Crystals that contain cadmium and their calculated density of states near the Fermi level, Fermi velocity, formation energy and Poisson's ratio

In this experiment the density of states near the Fermi level, Fermi velocity, formation energy and Poisson's ratio of 10 crystals that contain cadmium were computed with PBEsol, and GPAW was used for all runs. The table collects the results.

| crystal | DOS within 0.2 eV of the Fermi level (states/eV per atom) | mean Fermi velocity (×10⁵ m/s) | formation energy (eV/atom) | Poisson's ratio |
|---|---|---|---|---|
| Mg2CdAg (Heusler) | 0.3 | 12.62 | -0.178 | 0.33 |
| Mg2CdAu (Heusler) | 0.3 | 12.84 | -0.374 | 0.35 |
| LiGaCdPt (F-43m) | 0.3 | 11.01 | -0.511 | 0.39 |
| InCd3 (Cu3Au type) | 0.3 | 14.71 | 0.034 | 0.45 |
| Li2CdSi (Heusler) | 0.3 | 8.21 | -0.151 | 0.33 |
| TaCd3 (Cu3Au type) | 0.4 | 5.50 | 0.231 | 0.30 |
| NbCd3 (Cu3Au type) | 0.4 | 4.88 | 0.091 | 0.29 |
| CdSnAs2 (R-3m) | 0.5 | 7.98 | -0.012 | 0.32 |
| Cd3Mo (Cu3Au type) | 0.6 | 2.73 | 0.292 | 0.31 |
| CdPt3 (Cu3Au type) | 1.0 | 4.01 | -0.184 | 0.37 |

Crystals with a higher Poisson's ratio tend to have a lower formation energy. InCd3 and Mg2CdAg go against this tendency: InCd3 has the higher Poisson's ratio (0.45 against 0.33), yet its formation energy is higher, 0.034 eV/atom against -0.178 eV/atom. The Poisson's ratio spans from 0.29 for NbCd3 to 0.45 for InCd3.